This table covers 9 crystals of space group P2/m. The density, mean nearest-neighbour distance and formation energy shown for each were calculated with PBE+D3(BJ), with VASP as the code.

| crystal | density (g/cm³) | mean nearest-neighbour distance (Å) | formation energy (eV/atom) |
|---|---|---|---|
| TaBiSe4 | 7.738 | 2.641 | -0.50 |
| Zr2HfTiTe8 | 7.167 | 2.833 | -0.81 |
| Sc4Te3Se3 | 5.120 | 2.705 | -1.41 |
| HfTiSe2S2 | 5.870 | 2.495 | -1.38 |
| GaCuCl4 | 3.611 | 2.397 | -0.88 |
| HfMoS4 | 5.963 | 2.450 | -1.13 |
| ZrTi3S8 | 3.593 | 2.432 | -1.45 |
| InAsS4 | 4.302 | 2.459 | -0.20 |
| Zr2TiSnS8 | 3.973 | 2.511 | -1.27 |

As a rule of thumb for this table, the higher the density, the larger the mean nearest-neighbour distance, although the trend is not strict. One exception is HfMoS4 compared with Zr2TiSnS8: HfMoS4 has the higher density of the two (5.963 g/cm³ against 3.973 g/cm³), yet its mean nearest-neighbour distance is smaller (2.450 Å against 2.511 Å). The highest density in the table belongs to TaBiSe4 (7.738 g/cm³), and the lowest to ZrTi3S8 (3.593 g/cm³).